# Films with (110) faces that contain silicon: band gap, ionisation energy and surface energy relative to the bulk and H2

The table gives calculated band gap, ionisation energy and surface energy relative to the bulk and H2 for 7 films with (110) faces that contain silicon. The calculations were done in Quantum ESPRESSO at the PBEsol level.

| crystal | crystal structure | film | band gap (eV) | ionisation energy (eV) | surface energy against bulk and H2 (J/m²) |
|---|---|---|---|---|---|
| SiGe7(110) | C2/m | 13.0 Å, H-capped | 0.5 | 4.404 | 0.261 |
| SiSn(110) | zinc blende | 12.7 Å, H-capped | 0.9 | 4.455 | 0.297 |
| SiGe(110) | zinc blende | 7.8 Å, H-capped | 1.1 | 4.542 | 0.251 |
| Si3Sn(110) | C2/m | 11.6 Å, H-capped | 1.1 | 4.775 | 0.251 |
| Si(110) | C2/m | 10.2 Å, H-capped | 1.4 | 4.848 | 0.112 |
| Si3Ge(110) | Pmn2_1 | 10.4 Å, H-capped | 1.3 | 4.913 | 0.252 |
| SiC(110) | zinc blende | 13.9 Å, H-capped | 1.6 | 5.071 | -0.059 |

Looking at the surface energy relative to the bulk and H2, the two ends are SiSn(110) (0.297 J/m²) and SiC(110) (-0.059 J/m²). Crystals with a larger band gap mostly have a lower surface energy relative to the bulk and H2. This does not hold for Si3Ge(110) and SiGe(110), though: the band gap of Si3Ge(110) is larger (1.3 eV compared with 1.1 eV), yet its surface energy relative to the bulk and H2 is higher than that of SiGe(110) (0.252 J/m² compared with 0.251 J/m²).